Crystals of space group P6_3/mmc that contain phosphorus: calculated maximum zone-centre phonon frequency without LO shift, elastic constant C44 and Young's modulus

Calculated values of maximum zone-centre phonon frequency without LO shift, elastic constant C44 and Young's modulus are given below for 7 crystals of space group P6_3/mmc that contain phosphorus. All were obtained with PBE in VASP.

| crystal | max. phonon at Γ, no LO shift (cm⁻¹) | C44 (GPa) | Young's modulus (GPa) |
|---|---|---|---|
| Nb2BP | 610 | 199.91 | 341 |
| VCoP2 | 374 | 145.47 | 238 |
| SrGa2P2 | 303 | 43.73 | 106 |
| CaGa2P2 | 315 | 43.59 | 112 |
| MgGa2P2 | 309 | 33.10 | 104 |
| Li3P | 487 | 25.08 | 81 |
| K3P | 164 | 5.10 | 16 |

Of the crystals listed, Nb2BP has the highest elastic constant C44, at 199.91 GPa, and K3P the lowest, at 5.10 GPa. A general tendency is seen: as the elastic constant C44 becomes higher, the Young's modulus mostly becomes higher too.

An exception is seen for SrGa2P2 and CaGa2P2: SrGa2P2 has the higher elastic constant C44 of the two (43.73 GPa against 43.59 GPa), yet its Young's modulus is lower (106 GPa against 112 GPa). A steady increase of the elastic constant C44 is seen when one element is replaced by the next in its group: MgGa2P2 33.10 GPa, CaGa2P2 43.59 GPa, SrGa2P2 43.73 GPa.